Calculated formation energy, volume per atom and net spin moment per atom outside the frozen 4f shells for crystals of space group Immm

The table below lists the formation energy, volume per atom and net spin moment per atom outside the frozen 4f shells of 15 crystals of space group Immm, all calculated with PBE in VASP 6.6.1.

| crystal | formation energy (eV/atom) | volume per atom (Å³) | net moment per atom, without frozen 4f (μB) |
|---|---|---|---|
| CaHoCo2Si4 | -0.561 | 16.16 | 0.000 |
| Pr2Tm4Co2Sn | -0.287 | 25.42 | 0.000 |
| TmGa6Fe6 | -0.315 | 14.13 | 0.837 |
| HoNi10Mo2 | -0.155 | 12.65 | 0.001 |
| Dy3Mn2Sn9 | -0.180 | 25.31 | 0.422 |
| Tb3Mn3Sn8 | -0.177 | 24.01 | 0.624 |
| HoMn2Cd6Fe4 | 0.169 | 17.69 | 0.000 |
| DyFe4Bi12 | 0.105 | 26.57 | 0.000 |
| ErMn10P2 | -0.234 | 12.02 | 0.362 |
| Ho3Co4P4 | -1.006 | 14.69 | 0.000 |
| DyFe10Mo2 | -0.012 | 13.23 | 1.398 |
| Er3Mn2Be8Rh | -0.089 | 13.72 | 0.000 |
| Pr12Mn5Bi | 0.062 | 29.21 | 0.546 |
| TmFe10Re2 | -0.049 | 13.00 | 1.447 |
| Tm2ZrV3Ge6 | -0.566 | 17.67 | 0.118 |

Of the crystals in the table, HoMn2Cd6Fe4 has the highest formation energy (0.169 eV/atom) and Ho3Co4P4 the lowest formation energy (-1.006 eV/atom). I could not find any clear connection between the volume per atom and the formation energy in these crystals.

Although HoMn2Cd6Fe4 and Tm2ZrV3Ge6 hardly differ in volume per atom (17.69 Å³, 17.67 Å³), they differ clearly in formation energy (0.169 eV/atom, -0.566 eV/atom). The 3 crystals that contain cobalt have a mean formation energy of -0.618 eV/atom, the others one of -0.120 eV/atom.

Keep in mind that PBE tends to overestimate volumes a little, which makes the densities slightly too low.